### Change in volume per atom and maximum gap near the Fermi level in a set of point defects in crystals that contain arsenic

This table collects calculated change in volume per atom and maximum gap near the Fermi level for 8 point defects in crystals that contain arsenic, obtained with PBEsol in the unnamed plane-wave code.

| crystal | crystal structure | defect | change in volume (%) | max. gap near the Fermi level (eV) |
|---|---|---|---|---|
| Al5GaAs3P3 | P3m1 | Pb-doped, cell of 48 atoms | 1.21 | 0.443 |
| Al5GaAs2P4 | P3m1 | Pb-doped, cell of 48 atoms | 1.20 | 0.542 |
| NaLiAsPN4 | I-4 | O-doped, cell of 32 atoms | 1.17 | 2.130 |
| GaAs | wurtzite | Sb-doped, cell of 48 atoms | 1.02 | 0.367 |
| Cu6Hg3As4S12 | R3 | P-doped, cell of 25 atoms | 0.18 | 0.286 |
| BeSnAs2 | I-42d | 10% In | -0.19 | 0.614 |
| Al3In2As5 | Imm2 | Hg-doped, cell of 30 atoms | -0.23 | 0.477 |
| Al5As2P3 | I-4m2 | Si-doped, cell of 50 atoms | -0.66 | 1.328 |

The largest maximum gap near the Fermi level belongs to O-doped NaLiAsPN4, at 2.130 eV, while P-doped Cu6Hg3As4S12 has the smallest, at 0.286 eV. The maximum gap near the Fermi level does not follow the change in volume per atom in any clear way for these crystals.